Computed mean nearest-neighbour distance, band gap and net spin moment per atom for films that contain oxygen

The following table holds calculated mean nearest-neighbour distance, band gap and net spin moment per atom for 8 films that contain oxygen. The unnamed code was used with r2SCAN+rVV10 for all of them.

```
crystal           crystal structure                     film  mean nearest-neighbour distance (Å)  band gap (eV)  net moment per atom (μB)
Ru3W3Se2O10(100)                  –  10 Å, Se at the surface                                 1.99           0.00                     0.136
Ru3W3S2O10(100)                   –   10 Å, S at the surface                                 1.97           0.00                     0.138
InMoO4(010)                    Cmmm                    6.8 Å                                 1.98           0.00                     0.167
NiAsO4(100)                  I4_1md                    9.3 Å                                 1.80           0.00                     0.167
Sr2FeO3(010)                   Immm                    7.6 Å                                 2.12           0.45                     0.667
MgVO3(010)                     Cmcm                    5.1 Å                                 1.81           1.74                     0.200
NbNiO4(001)                    P2/c                    9.9 Å                                 1.86           0.57                     0.167
Mn2As2O7(110)                  C2/m                   10.4 Å                                 1.76           1.49                     0.909
```

Crystals with a larger net spin moment per atom mostly have a larger band gap as well. An exception is Sr2FeO3(010). Its net spin moment per atom of 0.667 μB is larger than the 0.200 μB of MgVO3(010). Its band gap of 0.45 eV is smaller than the 1.74 eV of MgVO3(010). No crystal in the table has a net spin moment per atom above that of Mn2As2O7(110), which is 0.909 μB. No crystal has one below that of Ru3W3Se2O10(100), which is 0.136 μB.